Results for mercury-doped crystals, distance to the site's neighbours and substitution energy

All 11 mercury-doped crystals in the table were run with PET-OMat-S in UPET, and the columns give distance to the site's neighbours and substitution energy.

| crystal | crystal structure | defect | mean distance to neighbours (Å) | substitution energy (eV) |
|---|---|---|---|---|
| BaMg2Al2 | Cm | Hg-doped, cell of 30 atoms | 2.916 | -0.389 |
| MgCu2GeTe4 | I-42m | Hg-doped, cell of 40 atoms | 2.860 | 0.309 |
| AlAgTe2 | I-42d | Hg-doped, cell of 32 atoms | 2.840 | 1.060 |
| AlSb | zinc blende | Hg-doped, cell of 54 atoms | 2.791 | 0.824 |
| TiNbAl2Ru4 | P4/mmm | Hg-doped, cell of 32 atoms | 2.743 | 3.434 |
| ScSbTe2Se | – | Hg-doped, sheet, cell of 35 atoms | 2.669 | 0.053 |
| AlGa2As3 | Imm2 | Hg-doped, cell of 30 atoms | 2.633 | 1.326 |
| SrAlGaS4 | P4/nbm | Hg-doped, cell of 28 atoms | 2.539 | 3.982 |
| ZnSiP2 | I-42d | Hg-doped, cell of 40 atoms | 2.528 | 1.175 |
| Sc3InN4 | I4/mmm | Hg-doped, cell of 32 atoms | 2.390 | 2.971 |
| AlAsN2O | Cc | Hg-doped, cell of 30 atoms | 2.242 | 7.113 |

Hg-doped AlAsN2O has the highest substitution energy here (7.113 eV), and Hg-doped BaMg2Al2 the lowest (-0.389 eV). There is a tendency for distance to the site's neighbours and substitution energy to move in opposite directions: where the distance to the site's neighbours is larger, the substitution energy is usually lower.

Hg-doped AlAgTe2 goes against this: its distance to the site's neighbours is larger than that of Hg-doped ScSbTe2Se (2.840 Å against 2.669 Å), yet its substitution energy is higher, 1.060 eV against 0.053 eV. The 3 crystals that contain tellurium have a mean substitution energy of 0.474 eV, the others one of 2.554 eV.